## Crystals that contain hafnium compared by density and mean nearest-neighbour distance

This table holds calculated values of density and mean nearest-neighbour distance for 8 crystals that contain hafnium. The calculations used PBE+SOC and were run in VASP. No calculation was needed for the mean atomic mass, which follows from the formula.

```
crystal    structure  density (g/cm³)  mean nearest-neighbour distance (Å)  mean atomic mass (u)
HfRu       CsCl type            13.62                                 2.81                   140
HfRh3     Cu3Au type            13.25                                 2.78                   122
HfB        rock salt            11.14                                 2.42                    95
HfC        rock salt            12.62                                 2.32                    95
HfN        rock salt            13.71                                 2.27                    96
HfO2        fluorite            10.71                                 2.20                    70
HfC      zinc blende             9.91                                 2.18                    95
HfB2          P6/mmm            11.14                                 2.05                    67
```

Of all entries, HfN has the highest density, 13.71 g/cm³, and HfC (zinc blende) the lowest, 9.91 g/cm³. The mean atomic mass and the density tend to move together. Where the mean atomic mass is higher, the density is mostly higher too. HfC (zinc blende) and HfB2 go against this tendency. HfC (zinc blende) has the higher mean atomic mass (95 u against 67 u), yet its density, 9.91 g/cm³, is lower than that of HfB2, 11.14 g/cm³. A volume per atom of 16.0 Å³ for HfC (zinc blende), against 9.9 Å³ for HfB2, explains why HfC (zinc blende) is the less dense crystal even though its atoms are heavier. A similar mean atomic mass does not guarantee a similar density. HfB and HfN have mean atomic masses of 95 u and 96 u but densities of 11.14 g/cm³ and 13.71 g/cm³.